# Films with (100) faces compared by work function and density of states near the Fermi level

What follows is a table of 17 films with (100) faces, each given with its work function and density of states near the Fermi level. None of these figures was measured: they come from calculations with LDA, carried out in Quantum ESPRESSO 7.5. Relaxation of the crystal structures preceded these calculations and was carried out with PBE.

| crystal | crystal structure | film | work function (eV) | DOS within 0.2 eV of the Fermi level (states/eV per atom) |
|---|---|---|---|---|
| V2SeO3(100) | – | 9 Å, Se at the surface | 5.390 | 0.50 |
| PtSi(100) | Pnma | 11.3 Å | 5.236 | 0.28 |
| PdPtSiGe(100) | Pmn2_1 | 7.2 Å | 4.948 | 0.44 |
| Co2NiB3(100) | – | 8 Å, Ni at the surface | 4.889 | 0.43 |
| NiPdGe2(100) | Pmn2_1 | 8.8 Å | 4.844 | 0.50 |
| TiPdSi2(100) | Pmn2_1 | 7.8 Å | 4.781 | 0.58 |
| HfCoNiSi2(100) | I-4m2 | 7.5 Å | 4.703 | 0.78 |
| TaAl3(100) | – | 8 Å, Al at the surface | 4.564 | 0.53 |
| Ta2Al3In3(100) | – | 8 Å, In at the surface | 4.526 | 0.65 |
| Zr2Al3Ir3(100) | – | 8 Å, Ir at the surface | 4.482 | 0.71 |
| LaRu2P2(100) | I4/mmm | 8.1 Å | 4.367 | 0.68 |
| CaPd2Ge2(100) | I4/mmm | 4.4 Å | 4.309 | 0.74 |
| BaNi2P2(100) | I4/mmm | 7.9 Å | 4.029 | 0.84 |
| ScNbB2(100) | Pmn2_1 | 9.5 Å | 3.798 | 0.60 |
| Zr2Au(100) | I4/mmm | 8.3 Å | 3.748 | 1.07 |
| Ti2N(100) | rutile | 12.4 Å | 3.464 | 0.90 |
| Y2AlGe2Sn(100) | – | 10 Å, Y at the surface | 3.417 | 0.52 |

The largest work function in the table belongs to V2SeO3(100) (5.390 eV), the smallest to Y2AlGe2Sn(100) (3.417 eV). As a rule, though not without exceptions, the density of states near the Fermi level falls as the work function rises. One departure from the rule concerns HfCoNiSi2(100) and Y2AlGe2Sn(100). Although HfCoNiSi2(100) has the larger work function (4.703 eV, compared with 3.417 eV), its density of states near the Fermi level of 0.78 states/eV per atom is higher than the 0.52 states/eV per atom of Y2AlGe2Sn(100). The 4 crystals that contain silicon have a mean work function of 4.917 eV, the others one of 4.294 eV. A close match in work function does not guarantee a close match in density of states near the Fermi level. Ti2N(100) and Y2AlGe2Sn(100) lie at 3.464 eV and 3.417 eV in the one, yet at 0.90 states/eV per atom and 0.52 states/eV per atom in the other.